This table holds elastic constant C13, elastic constant C11, longitudinal speed of sound and formation energy for 16 crystals that contain barium, each obtained from MACE-MPA-0 calculations run in MACE 0.3.16.

| crystal | structure | C13 (GPa) | C11 (GPa) | longitudinal speed of sound (km/s) | formation energy (eV/atom) |
|---|---|---|---|---|---|
| BaCaHf2O6 | P4mm | 82.67 | 267 | 5.5 | -3.48 |
| Ba2ZrHfO6 | P4/mmm | 84.54 | 294 | 6.3 | -3.45 |
| BaCaTa2O6 | P4/mmm | 92.68 | 330 | 5.7 | -2.96 |
| BaSc2SnO6 | R3 | 72.36 | 237 | 6.2 | -2.91 |
| Ba2NbSbO6 | P4/mmm | 56.99 | 216 | 5.3 | -2.54 |
| BaAl2SnO6 | R3 | 48.58 | 294 | 6.3 | -2.54 |
| Ba2LaRuO6 | R-3 | 92.35 | 171 | 5.1 | -2.52 |
| BaTiSO2 | P4/mmm | 47.56 | 191 | 6.2 | -2.49 |
| BaNbAsO6 | P312 | 42.48 | 190 | 5.4 | -2.38 |
| BaCaSn2O6 | P4/mmm | 77.54 | 263 | 6.4 | -2.28 |
| BaBiAsO6 | P312 | 38.05 | 178 | 4.6 | -1.70 |
| BaYAg2O5 | P4/mmm | 72.99 | 226 | 4.4 | -1.65 |
| BaLi4Se2I2 | P4/mmm | 13.78 | 42 | 3.2 | -1.37 |
| Ba2Ca2BiSbS | I4mm | 8.98 | 69 | 3.5 | -1.34 |
| Ba3Zr2Te7 | I4/mmm | 27.93 | 75 | 3.4 | -1.26 |
| BaMg2Sb2 | P-3m1 | 24.76 | 72 | 4.0 | -0.77 |

As a rule, the entries with higher elastic constants C13 also show higher elastic constants C11. Compare Ba2LaRuO6 with BaAl2SnO6: elastic constant C13 92.35 GPa and 48.58 GPa, elastic constant C11 171 GPa and 294 GPa. Here the higher elastic constant C13 comes with the lower elastic constant C11. 12 entries contain oxygen. Their elastic constant C13 averages 67.40 GPa, compared with 18.86 GPa for the others. Similar elastic constant C13 does not mean similar elastic constant C11: BaCaTa2O6 and Ba2LaRuO6 have 92.68 GPa and 92.35 GPa, yet 330 GPa and 171 GPa.